Calculated substitution energy and change in volume per atom for arsenic-doped crystals that contain sulfur

The rows hold 11 arsenic-doped crystals that contain sulfur. Their substitution energy and change in volume per atom are calculated values, obtained with PET-OMat-S in UPET 0.3.1.

| crystal | crystal structure | defect | substitution energy (eV) | change in volume (%) |
|---|---|---|---|---|
| Ga2TeSO | Imm2 | As-doped, cell of 30 atoms | 1.185 | -1.0 |
| Cd4Hg2Se5S | P3m1 | As-doped, cell of 36 atoms | 1.778 | 0.2 |
| BaS | rock salt | As-doped, cell of 32 atoms | 2.837 | 1.0 |
| ZrSiS | P4/nmm | As-doped, cell of 24 atoms | 0.079 | 0.6 |
| Ag3SBr | R3 | As-doped, cell of 35 atoms | 1.109 | 0.4 |
| HgS | zinc blende | As-doped, cell of 54 atoms | 0.788 | 0.1 |
| Hg3S2Cl2 | I2_13 | As-doped, cell of 28 atoms | 0.876 | 1.8 |
| Cd4TeS3 | P3m1 | As-doped, cell of 32 atoms | 1.593 | 0.6 |
| Cu2ZnSnS4 | I-42m | As-doped, cell of 32 atoms | 1.240 | 0.9 |
| Mg2SeS | P-4m2 | As-doped, cell of 32 atoms | 2.702 | 0.7 |
| Pb3TeS2 | P-3m1 | As-doped, cell of 24 atoms | 1.229 | -2.1 |

The substitution energy ranges from 0.079 eV for As-doped ZrSiS to 2.837 eV for As-doped BaS. The change in volume per atom does not follow the substitution energy in any clear way. As-doped Cu2ZnSnS4 and As-doped Pb3TeS2 match in substitution energy (1.240 eV, 1.229 eV) but not in change in volume per atom (0.9 %, -2.1 %).